The following static permittivity and minimum optical phonon frequency of 14 crystals of two elements were calculated with the unnamed code at the r2SCAN+D4 level.

| crystal | structure | static relative permittivity | min. optical phonon at Γ (cm⁻¹) |
|---|---|---|---|
| BiO2 | C2/c | 26 | 58 |
| La2O3 | P-3m1 | 25 | 104 |
| GaP | R-3m | 12 | 76 |
| Ga2O3 | C2/m | 11 | 112 |
| SiO2 | P4_2/mnm | 10 | 230 |
| SiC | wurtzite | 10 | 271 |
| Li3N | P6/mmm | 10 | -46 |
| CdS | wurtzite | 9 | 41 |
| AcBr3 | P6_3/m | 8 | 59 |
| AlN | wurtzite | 8 | 250 |
| CdF2 | fluorite | 8 | 228 |
| Si3N4 | P6_3/m | 8 | 184 |
| CaF2 | fluorite | 7 | 266 |
| CaBr2 | Pnnm | 7 | 41 |

In this set, static permittivities and minimum optical phonon frequencies vary without any clear connection. Among these crystals, the highest minimum optical phonon frequency belongs to SiC and the lowest minimum optical phonon frequency to Li3N. For the 3 crystals that contain silicon, the mean minimum optical phonon frequency comes to 228 cm⁻¹, while the other crystals give 108 cm⁻¹.

Imaginary phonon frequencies appear in this table with a negative sign. A structure with such frequencies is not stable in this form.